I calculated the formation energy and net spin moment per atom of 6 crystals that contain hafnium with WC, using SIESTA, and collected the results in the table below.

\begin{tabular}{lrrr}
\hline
crystal & structure & formation energy (eV/atom) & net moment per atom (μB) \\
\hline
Hf3VO8 & Cmmm & -3.316 & 0.1 \\
Sr2HfRuO6 & I4/m & -2.885 & 0.2 \\
HfVO4 & Pc & -3.074 & 0.2 \\
Hf3VO8 & C2/m & -3.384 & 0.1 \\
Hf2VWO8 & Cmmm & -2.973 & 0.2 \\
Hf2TiNbO8 & I-42m & -3.253 & 0.1 \\
\hline
\end{tabular}

On the whole, a larger net spin moment per atom goes with a higher formation energy in this table. In this table Sr2HfRuO6 reaches the highest formation energy, -2.885 eV/atom, while Hf3VO8 (C2/m) has the lowest formation energy, -3.384 eV/atom.